### Computed maximum gap near the Fermi level and maximum atomic spin moment across point defects in crystals that contain silicon

Here we collect 7 point defects in crystals that contain silicon and their maximum gap near the Fermi level and maximum atomic spin moment. Every value was calculated with LDA, using GPAW 26.7.0. These calculations start from structures that had already been relaxed with PBEsol.

| crystal | crystal structure | defect | max. gap near the Fermi level (eV) | max. spin moment of an atom (μB) |
|---|---|---|---|---|
| Si2GeO6 | C2 | Ga-doped, cell of 36 atoms | 4.4 | 0.092 |
| Sc2Si2O7 | C2/m | 25% Mg | 4.3 | 0.115 |
| SiO2 | P4_2/mnm | F interstitial, cell of 25 atoms | 3.9 | 0.371 |
| SiGeO4 | C2 | Al-doped, cell of 36 atoms | 3.9 | 0.126 |
| Si5GeN8 | Pm | 12.5% C | 2.8 | 0.215 |
| Si3N4 | Fd-3m | 3.12% C | 2.5 | 0.160 |
| SiGe5N8 | Pm | Ge vacancy (site 2 of 5), cell of 27 atoms | 1.8 | 0.371 |

There is a rough trend that the maximum gap near the Fermi level is smaller where the maximum atomic spin moment is larger. The trend breaks for the F interstitial in SiO2 and Si3N4 with 3.12% C. The F interstitial in SiO2 has a maximum atomic spin moment of 0.371 μB and Si3N4 with 3.12% C one of 0.160 μB, yet the maximum gap near the Fermi level is 3.9 eV for the F interstitial in SiO2 and 2.5 eV for Si3N4 with 3.12% C, so larger for the F interstitial in SiO2.